Below are 9 films that contain boron, each with its ionisation energy, minimum direct gap and surface energy as calculated with PBE in VASP.

```
crystal,crystal structure,film,ionisation energy (eV),minimum direct gap (eV),surface energy (J/m²)
Al3BP4(010),Cm,5.6 Å,5.52,0.8,0.75
InBP2(11-20),P3m1,3.7 Å,5.26,0.9,0.04
AlBSb2(11-20),R3m,4.0 Å,5.15,1.1,0.38
GaInBAs3(11-20),P3m1,3.9 Å,5.31,1.6,0.20
BP(11-20),wurtzite,8.0 Å,5.65,1.7,1.61
AlBN2(010),Cm,5.3 Å,5.02,2.0,1.66
CsNa2BO3(100),Pmmn,14.7 Å,4.10,2.1,0.60
Al2BN3(100),Cmc2_1,8.9 Å,4.90,2.7,2.59
BN(110),zinc blende,11.5 Å,6.66,2.9,2.78
```

The surface energy ranges from 0.04 J/m² for InBP2(11-20) up to 2.78 J/m² for BN(110). Crystals with a higher surface energy mostly have a larger minimum direct gap too. GaInBAs3(11-20) and Al3BP4(010) are one counterexample. The surface energy of Al3BP4(010) (0.75 J/m²) is higher than that of GaInBAs3(11-20) (0.20 J/m²), but the minimum direct gap of Al3BP4(010) (0.8 eV) is smaller than that of GaInBAs3(11-20) (1.6 eV).